Density of states near the Fermi level and formation energy for crystals of space group R3m

The following values are calculated, not measured: density of states near the Fermi level and formation energy for 16 crystals of space group R3m, obtained with AM05 in SIESTA 5.4.2.

| crystal | DOS within 0.2 eV of the Fermi level (states/eV per atom) | formation energy (eV/atom) |
|---|---|---|
| Hg2TeS | 0.05 | -0.204 |
| SiGe4Sn5 | 0.13 | 0.113 |
| Si5Ge2C3 | 0.18 | 0.826 |
| SiSn5Pb4 | 0.21 | 0.201 |
| InB4Sb4As | 0.23 | 0.328 |
| SrAg4TeC | 0.24 | 0.258 |
| Al2Cu2Ag | 0.30 | -0.047 |
| CuBiSe2 | 0.31 | -0.029 |
| Ti3VWC5 | 0.31 | -0.708 |
| SrCu4TeC | 0.32 | 0.195 |
| Hf3VWC5 | 0.33 | -0.695 |
| Al2Au2C3 | 0.42 | 0.911 |
| CuBiS2 | 0.45 | -0.052 |
| Nb3VWC5 | 0.46 | -0.450 |
| AgTe3 | 0.57 | 0.126 |
| SbTe3 | 0.64 | 0.047 |

At the upper end of the density of states near the Fermi level values is SbTe3 with 0.64 states/eV per atom. At the lower end is Hg2TeS with 0.05 states/eV per atom. I see no clear relation between the density of states near the Fermi level and the formation energy in this table. The 3 crystals that contain silicon have a mean density of states near the Fermi level of 0.17 states/eV per atom, against 0.36 states/eV per atom for the others.